Table of formation energy and lattice parameter a for crystals of space group Fmm2 that contain oxygen

Calculations with PBEsol in the unnamed plane-wave code gave the formation energy and lattice parameter a of 8 crystals of space group Fmm2 that contain oxygen, which the table reports.

```
crystal       formation energy (eV/atom)  a (Å)
Sr3La3Ga2O10                      -2.715  9.346
La3Eu3Ga2O10                      -2.736  9.249
La3Gd3Ga2O10                      -2.805  9.124
La3Lu3Ga2O10                      -2.806  8.925
Zr2HfSnSe2O6                      -2.447  7.258
Zr2HfSnS2O6                       -2.518  7.254
Cs4AgAu3O4                        -0.839  6.143
Cs4Ag3AuO4                        -0.809  6.138
```

As a tendency, the crystals with the larger lattice parameters a have the lower formation energies. Compared with La3Lu3Ga2O10, Sr3La3Ga2O10 has a larger lattice parameter a (9.346 Å against 8.925 Å) but a formation energy that is higher (-2.715 eV/atom against -2.806 eV/atom). This pair runs against the tendency. The mean formation energy is -2.766 eV/atom among the 4 crystals that contain lanthanum and -1.653 eV/atom among the others. Calculations of this kind do not show whether all of these crystals can be made. Some exist only on paper.